### Crystals of 5 elements compared by bulk modulus, Young's modulus, density and Debye temperature

Using MACE at the MACE-MPA-0 level, we computed the bulk modulus, Young's modulus, density and Debye temperature of 13 crystals of 5 elements. The table collects these results.

| crystal | structure | bulk modulus (GPa) | Young's modulus (GPa) | density (g/cm³) | elastic Debye temperature (K) |
|---|---|---|---|---|---|
| AlGa2InBi2As2 | Pm | 44 | 48.8 | 5.903 | 190 |
| Cu2HgSnSeS3 | Cm | 56 | 52.1 | 5.654 | 218 |
| AlGaIn2AsP3 | Cm | 75 | 89.1 | 4.228 | 327 |
| Ba2LaCu2BiO7 | Pmm2 | 94 | 119.0 | 7.020 | 340 |
| Mn2Fe2CoNiPt2 | Pc | 139 | 174.7 | 11.643 | 341 |
| Mg2ZnCdW4O16 | C2 | 122 | 136.5 | 7.020 | 396 |
| YMn6SiGe2Sn3 | P-6m2 | 97 | 172.8 | 7.480 | 403 |
| Li3GaMo2As2O14 | P-1 | 71 | 93.2 | 4.137 | 430 |
| ScAlGa6In4N12 | Cm | 127 | 158.3 | 5.865 | 455 |
| Si3GeC2S2O2 | P1 | 44 | 83.9 | 2.767 | 460 |
| MgTiZnSnO6 | R3 | 121 | 140.3 | 5.157 | 478 |
| Hf3Si2Ge2SnO16 | Pmm2 | 213 | 286.5 | 7.207 | 594 |
| HfTi4RuC2N4 | C2 | 228 | 353.7 | 7.642 | 662 |

- Compare the Young's modulus with the density: where one is higher, the other is usually higher too.
- The tendency does not hold for Li3GaMo2As2O14 and AlGa2InBi2As2. The Young's modulus of Li3GaMo2As2O14 is higher, 93.2 GPa against 48.8 GPa, but its density, 4.137 g/cm³, is lower than that of AlGa2InBi2As2, 5.903 g/cm³.
- Compare also ScAlGa6In4N12 with Ba2LaCu2BiO7. With 158.3 GPa against 119.0 GPa, ScAlGa6In4N12 has the higher Young's modulus, while its density is lower: 5.865 g/cm³ for ScAlGa6In4N12 and 7.020 g/cm³ for Ba2LaCu2BiO7.
- No crystal in the table exceeds Mn2Fe2CoNiPt2 in density (11.643 g/cm³), and none falls below Si3GeC2S2O2 (2.767 g/cm³).
- If we take only the 3 crystals that contain arsenic, we find a mean density of 4.756 g/cm³, compared with 6.745 g/cm³ for all others.
- Mn2Fe2CoNiPt2 (174.7 GPa) and YMn6SiGe2Sn3 (172.8 GPa) are close in Young's modulus, yet they stand well apart in density, at 11.643 g/cm³ and 7.480 g/cm³.